## Computed Poisson's ratio and elastic constant C13 of crystals that contain mercury

For each of 13 crystals that contain mercury, the Poisson's ratio and elastic constant C13 were calculated with PET-OMat-S in UPET and entered in the table below.

```
crystal	structure	Poisson's ratio	C13 (GPa)
MgHgS2	P4/mmm	0.3004	48.7
Be3HgSeS3	P3m1	0.2776	45.8
Cd2HgS3	P3m1	0.3468	34.6
Li2HgI4	P-42m	0.3122	9.5
Cs4Ni3HgF12	R-3m	0.3326	30.0
Al3Ni12Hg	P4/mmm	0.3221	150.0
Hg5Te4Se	R3m	0.3116	19.9
Ca2Hg2SbAs	P4mm	0.3131	14.8
MgCd2HgS4	I-42m	0.3486	46.0
HgCdSe2	P-4m2	0.3501	37.1
CdHgS2	P3m1	0.3557	35.5
Cu2HgGeTe4	I-42m	0.3221	37.9
Mg5Hg3Se4S4	R3m	0.3507	32.4
```

No crystal in the table exceeds CdHgS2 in Poisson's ratio (0.3557), and none falls below Be3HgSeS3 (0.2776). Whether the elastic constant C13 is high or low tells little about the Poisson's ratio of these crystals. The calculations cannot tell whether each of these crystals can be made, and a number of them are purely hypothetical.